**Table of mean nearest-neighbour distance and density of states near the Fermi level for films that contain silicon**

The table below lists the mean nearest-neighbour distance and density of states near the Fermi level of 12 films that contain silicon, all calculated with r2SCAN+D3(BJ) in the unnamed plane-wave code.

| crystal | crystal structure | film | mean nearest-neighbour distance (Å) | DOS within 0.2 eV of the Fermi level (states/eV per atom) |
|---|---|---|---|---|
| Zr3Si(100) | P4_2/n | 10.9 Å | 2.741 | 1.02 |
| VSi2(0001) | P6_422 | 6.4 Å | 2.470 | 0.95 |
| TaSiGe(001) | – | 8 Å, Ge at the surface | 2.645 | 0.52 |
| Sc2CdCu3Si3(10-10) | – | 11 Å, Cd at the surface | 2.526 | 0.45 |
| LiSc2Cu3Si3(10-10) | – | 11 Å, Li at the surface | 2.505 | 0.45 |
| TiSi2(110) | Fddd | 6.2 Å | 2.378 | 0.44 |
| ZrTiSi2(010) | Pmn2_1 | 20.1 Å | 2.507 | 0.44 |
| MgSc2Cu3Si3(10-10) | – | 11 Å, Mg at the surface | 2.529 | 0.41 |
| TaSi2(001) | – | 8 Å, Si at the surface | 2.535 | 0.36 |
| Zr2SiGe(100) | Pmn2_1 | 9.6 Å | 2.595 | 0.31 |
| ScCuSi(10-10) | – | 11 Å, Sc at the surface | 2.534 | 0.25 |
| TaAlSi(001) | – | 8 Å, Al at the surface | 2.664 | 0.23 |

Knowing the mean nearest-neighbour distance of a crystal here tells you little about its density of states near the Fermi level, since the two show no clear connection. As for the mean nearest-neighbour distance, the two ends of the range are marked by Zr3Si(100) with 2.741 Å and by TiSi2(110) with 2.378 Å.